Computed minimum direct gaps of selected crystals that contain calcium

The minimum direct gaps of 15 crystals that contain calcium were obtained from MS2 calculations performed with VASP and are collected in the table. The geometries used were obtained from a preceding relaxation with r2SCAN. The column for the mean atomic mass is given by the formula and does not depend on the calculations.

```
crystal       structure  mean atomic mass (u)  minimum direct gap (eV)
CaI2               Pnnm                  98.0                    4.031
Cs2Ca2Br3Cl3       Pmm2                  69.2                    5.442
BaCaHf2O6        P4/mmm                  63.0                    3.947
CaSe          rock salt                  59.5                    3.451
CaBiO3           P2_1/c                  59.4                    1.443
Ca2PbO4            Pbam                  50.2                    1.945
BaCaZr2O6          Cmcm                  45.6                    3.787
BaCaZr2O6        P4/mmm                  45.6                    3.614
SrCaZr2O6          Cmmm                  40.6                    3.703
Ca2ScTaO6        P4/mmm                  40.2                    2.156
Ca2ScSbO6        P4/mmm                  34.3                    2.056
CaCo2O4          spinel                  31.7                    2.327
CaCo2O4            Pnma                  31.7                    1.760
CaCo2O4            Cmcm                  31.7                    1.399
Ca2ScNbO6        P4/mmm                  31.4                    1.589
```

The minimum direct gap ranges from 1.399 eV for CaCo2O4 (Cmcm) to 5.442 eV for Cs2Ca2Br3Cl3. A tendency is observed for the minimum direct gap to be larger where the mean atomic mass is higher. A departure from this tendency is seen for CaBiO3 and CaCo2O4 (spinel). Although the mean atomic mass of CaBiO3 (59.4 u) is higher than that of CaCo2O4 (spinel) (31.7 u), its minimum direct gap is smaller, at 1.443 eV against 2.327 eV. The mean minimum direct gap is 2.477 eV for the 12 crystals that contain oxygen and 4.308 eV for those that do not.